### Computed mean nearest-neighbour distances for crystals that contain cadmium

The following table gives mean nearest-neighbour distances for 16 crystals that contain cadmium. The values were obtained from PET-OMat-S calculations performed with UPET. The mean atomic mass is not a calculated result but follows directly from the chemical formula.

```
crystal             mean nearest-neighbour distance (Å)  mean atomic mass (u)
BeCdTeSe (R3m)                                    2.682                 82.00
LiCdCu6 (P4/mmm)                                  2.570                 62.58
Mg4Cd3Se3S4 (R3m)                                 2.524                 57.11
ZnCd2Hg3Te6 (P3m1)                                2.826                138.13
Sr2CdTeS6 (I4/m)                                  2.599                 60.76
Mg2Zn5CdS8 (R3m)                                  2.384                 46.52
MgCd (WC type)                                    3.071                 68.36
Cd4TeS3 (P-43m)                                   2.625                 84.18
CsCdIF2 (Pmmm)                                    2.668                 82.04
Cd3Te2S (I4/mmm)                                  2.800                104.08
CdAg (P4/mmm)                                     2.994                110.14
CdAu2Sn (F-43m)                                   3.020                156.26
Cd4TeSeS2 (Cm)                                    2.633                 90.04
Cd2Re2O7 (Fd-3m)                                  2.034                 64.48
CdAuGe8 (Cmmm)                                    2.593                 89.04
Mg4CdSe4S (Imm2)                                  2.572                 55.76
```

Mean atomic mass and mean nearest-neighbour distance broadly go together in this set, with a higher mean atomic mass usually matched by a larger mean nearest-neighbour distance. The tendency does not hold for Cd4TeSeS2 and MgCd. Although Cd4TeSeS2 has a higher mean atomic mass (90.04 u, against 68.36 u for MgCd), its mean nearest-neighbour distance of 2.633 Å is smaller than the 3.071 Å of MgCd. A further exception concerns Cd2Re2O7 and Mg4CdSe4S. Cd2Re2O7 has the higher mean atomic mass (64.48 u against 55.76 u), yet its mean nearest-neighbour distance (2.034 Å) is smaller than that of Mg4CdSe4S (2.572 Å). The largest mean nearest-neighbour distance in the table belongs to MgCd (3.071 Å). The smallest belongs to Cd2Re2O7 (2.034 Å).

Whether all of these crystals can be made is not addressed by calculations of this type, and some of them are purely hypothetical.